Computed transverse speed of sound, shear modulus and longitudinal speed of sound for crystals that contain selenium

Below are transverse speed of sound, shear modulus and longitudinal speed of sound for 16 crystals that contain selenium. All numbers come from our own PET-OMat-S calculations in UPET.

<table>
<tr><th>crystal</th><th>transverse speed of sound (km/s)</th><th>shear modulus (GPa)</th><th>longitudinal speed of sound (km/s)</th></tr>
<tr><td>MoSe2O9 (Cmmm)</td><td>4.97</td><td>101</td><td>7.89</td></tr>
<tr><td>Sc2SeS (R-3m)</td><td>3.14</td><td>43</td><td>5.76</td></tr>
<tr><td>FeTeSe (Pmn2_1)</td><td>3.12</td><td>74</td><td>5.28</td></tr>
<tr><td>WSeO6 (P2_1)</td><td>2.78</td><td>42</td><td>4.79</td></tr>
<tr><td>ZnIn2SeS3 (Cm)</td><td>2.16</td><td>20</td><td>3.88</td></tr>
<tr><td>MgZnCd2Se4 (P1)</td><td>1.95</td><td>18</td><td>3.85</td></tr>
<tr><td>MgMnTeSe (Pmm2)</td><td>1.76</td><td>12</td><td>3.78</td></tr>
<tr><td>Li6Sb2Se3S3 (P1)</td><td>2.27</td><td>17</td><td>3.61</td></tr>
<tr><td>In2CuAgSe4 (Ama2)</td><td>1.68</td><td>15</td><td>3.51</td></tr>
<tr><td>Pb8TeSe3S4 (Pm)</td><td>1.74</td><td>23</td><td>3.18</td></tr>
<tr><td>GaAgHg2Se4 (I-42m)</td><td>1.54</td><td>16</td><td>3.16</td></tr>
<tr><td>Cd3PbSe2S2 (Pm)</td><td>1.15</td><td>7</td><td>3.14</td></tr>
<tr><td>SnPb5Se3S3 (Cm)</td><td>1.69</td><td>21</td><td>3.09</td></tr>
<tr><td>CdPb2Te2Se (I4/mmm)</td><td>1.62</td><td>19</td><td>2.85</td></tr>
<tr><td>HgSnSe2 (R-3m)</td><td>0.91</td><td>6</td><td>2.76</td></tr>
<tr><td>Rb4MoSe2S2 (Cmm2)</td><td>1.35</td><td>6</td><td>2.41</td></tr>
</table>

The transverse speed of sound and the shear modulus tend to rise together here: a higher transverse speed of sound usually comes with a higher shear modulus. Not every pair follows the pattern. For MgMnTeSe and CdPb2Te2Se, the transverse speeds of sound are 1.76 km/s and 1.62 km/s, so MgMnTeSe has the higher transverse speed of sound, yet the shear moduli are 12 GPa and 19 GPa, and the shear modulus of MgMnTeSe is the lower one. The comparison of Li6Sb2Se3S3 with Pb8TeSe3S4 yields a further exception. Here Li6Sb2Se3S3 shows the higher transverse speed of sound, 2.27 km/s against 1.74 km/s for Pb8TeSe3S4, and still its shear modulus is lower, namely 17 GPa rather than 23 GPa.